## A table of band gap, mean nearest-neighbour distance and energy above the bulk for single layers

Listed below are 10 single layers with their band gap, mean nearest-neighbour distance and energy above the bulk, each worked out in CP2K 2026.2 with optB88-vdW.

```
crystal     band gap (eV)  mean nearest-neighbour distance (Å)  energy above the bulk (J/m²)
BN                    4.8                                 1.45                         0.422
WMoO6                 0.0                                 1.81                         0.447
TaWS4                 0.0                                 2.44                         0.476
Mo2SeS3               1.5                                 2.45                         0.429
ScCuAsCl              0.0                                 2.50                         0.382
WSe2                  1.5                                 2.56                         0.403
TiSe2                 0.0                                 2.57                         0.417
HfSnSe2S2             0.0                                 2.58                         0.373
TaPtTe2Se2            0.0                                 2.62                         0.389
BaSnPCl               1.2                                 2.92                         0.333
```

- Looking down the energy above the bulk column, the largest value belongs to TaWS4 (0.476 J/m²) and the smallest to BaSnPCl (0.333 J/m²).
- On the whole, crystals with a higher energy above the bulk have a smaller mean nearest-neighbour distance, though not every pair follows this.
- Not every crystal fits, though. TaWS4 has a higher energy above the bulk than BN (0.476 J/m² against 0.422 J/m²), yet a larger mean nearest-neighbour distance (2.44 Å against 1.45 Å).
- The 3 crystals that contain tungsten have a mean energy above the bulk of 0.442 J/m². The others average 0.392 J/m².